### Computed Fermi velocity, formation energy and lattice parameter a across crystals of the NiAs type

Calculated Fermi velocity, formation energy and lattice parameter a for 16 crystals of the NiAs type (r2SCAN, GPAW 26.7.0). The mean atomic mass needs no calculation beyond the formula.

| crystal | mean Fermi velocity (×10⁵ m/s) | mean atomic mass (u) | formation energy (eV/atom) | a (Å) |
|---|---|---|---|---|
| BP | 11.068 | 21 | 0.866 | 3.06 |
| VN | 2.616 | 32 | -1.170 | 2.75 |
| KS | 2.788 | 36 | -0.502 | 3.76 |
| MoN | 7.063 | 55 | -0.481 | 2.85 |
| RuSi | 2.350 | 65 | -0.393 | 3.32 |
| GaGe | 12.255 | 71 | 0.240 | 3.98 |
| CrTe | 4.002 | 90 | -0.387 | 4.13 |
| NiTe | 4.993 | 93 | -0.158 | 3.98 |
| CoTe | 3.592 | 93 | 0.049 | 3.86 |
| TaC | 5.213 | 96 | -0.387 | 3.13 |
| TaS | 6.186 | 107 | -0.812 | 3.25 |
| WP | 7.098 | 107 | -0.350 | 3.23 |
| YTe | 4.589 | 108 | -1.559 | 4.26 |
| PdSb | 8.023 | 114 | -0.425 | 4.11 |
| PtTe | 6.677 | 161 | -0.210 | 4.23 |
| InBi | 8.583 | 162 | 0.039 | 4.36 |

There is a general tendency here for a larger lattice parameter a to go with a higher mean atomic mass. GaGe goes against this: its lattice parameter a is larger than that of WP (3.98 Å against 3.23 Å), yet its mean atomic mass of 71 u is lower than the 107 u of WP. The largest lattice parameter a in the table is that of InBi (4.36 Å), the smallest that of VN (2.75 Å).